### Densities of states near the Fermi level for a set of crystals that contain yttrium

The table below lists the densities of states near the Fermi level of 17 crystals that contain yttrium, calculated with WC in FLEUR MaX-R8.1. The crystal structures were relaxed beforehand with a different method, PBEsol. The mean atomic mass column does not come from the calculations but from the chemical formula.

| crystal | structure | mean atomic mass (u) | DOS within 0.2 eV of the Fermi level (states/eV per atom) |
|---|---|---|---|
| LuYHg6 | R-3m | 183 | 0.38 |
| YPtSn2 | P4/mmm | 130 | 0.50 |
| YGaRu3Bi | P-6m2 | 112 | 1.15 |
| YInAg2 | Heusler | 105 | 0.34 |
| YInPd2 | Heusler | 104 | 0.50 |
| YRh5 | P6/mmm | 101 | 1.23 |
| YRh2 | cubic Laves | 98 | 0.55 |
| YVRu2 | P4/mmm | 85 | 0.75 |
| Y3InO | Pm-3m | 80 | 0.55 |
| YAl2Ru3 | P6/mmm | 74 | 1.26 |
| YNi | Pnma | 74 | 0.75 |
| CaYSbS | P4/mmm | 71 | 0.05 |
| YTiGa | P4/nmm | 69 | 1.24 |
| YScIn2N4 | P4/mmm | 52 | 0.01 |
| YNbSi4 | I4/mmm | 49 | 0.58 |
| CaYPS | P4/mmm | 48 | 0.04 |
| YB6 | Pm-3m | 22 | 0.12 |

I don't see a clear connection between the mean atomic mass and the density of states near the Fermi level in these results.